Here are 16 point defects in crystals that contain silicon with their distance to the site's neighbours, maximum gap near the Fermi level and change in volume per atom. The values come from PBEsol calculations run in GPAW.

| crystal | crystal structure | defect | mean distance to neighbours (Å) | max. gap near the Fermi level (eV) | change in volume (%) |
|---|---|---|---|---|---|
| Si11Ge | Pmm2 | Mg-doped, cell of 24 atoms | 2.7564 | 0.27 | 1.887 |
| Si3Ge7 | R3m | Sb-doped, cell of 30 atoms | 2.6282 | 0.24 | 1.869 |
| Si5Ge7 | P3m1 | In-doped, cell of 36 atoms | 2.5454 | 0.26 | 1.555 |
| Si5Ge3 | P-43m | 5% In | 2.5279 | 0.31 | 1.771 |
| SiGe3 | Cm | As-doped, cell of 36 atoms | 2.4865 | 0.26 | 0.659 |
| Si | diamond | P-doped, cell of 32 atoms | 2.3342 | 0.46 | -0.863 |
| SrSi6N8 | Imm2 | Ge-doped, cell of 30 atoms | 2.3159 | 1.22 | 6.010 |
| Be2SiGeAs4 | I-4 | S-doped, cell of 32 atoms | 2.2955 | 0.34 | -0.621 |
| Si3Ge3N8 | Pm | S-doped, cell of 28 atoms | 2.1944 | 2.09 | 4.501 |
| Si2GeN4 | P2_1/m | Ce-doped, cell of 28 atoms | 2.1088 | 1.54 | 6.591 |
| SnSiO4 | P-42_1m | 12.5% N | 2.0722 | 1.72 | 1.708 |
| SiC | P6_3mc | 3.12% Ga | 2.0135 | 1.37 | 0.670 |
| ZnSiO3 | R32 | 25% Al | 1.9264 | 3.46 | 1.337 |
| SiGe3O8 | C2/m | Al-doped, cell of 36 atoms | 1.8971 | 2.38 | -0.171 |
| Si3N4 | I-43d | 6.25% C | 1.8253 | 2.38 | 1.177 |
| SiCO4 | P2_1 | Al-doped, cell of 24 atoms | 1.7558 | 5.79 | 15.817 |

Crystals with a larger distance to the site's neighbours mostly have a smaller maximum gap near the Fermi level, though not in every case. S-doped Si3Ge3N8 and SiC with 3.12% Ga go against this. S-doped Si3Ge3N8 has the larger distance to the site's neighbours of the two (2.1944 Å against 2.0135 Å), yet its maximum gap near the Fermi level is larger: 2.09 eV against 1.37 eV.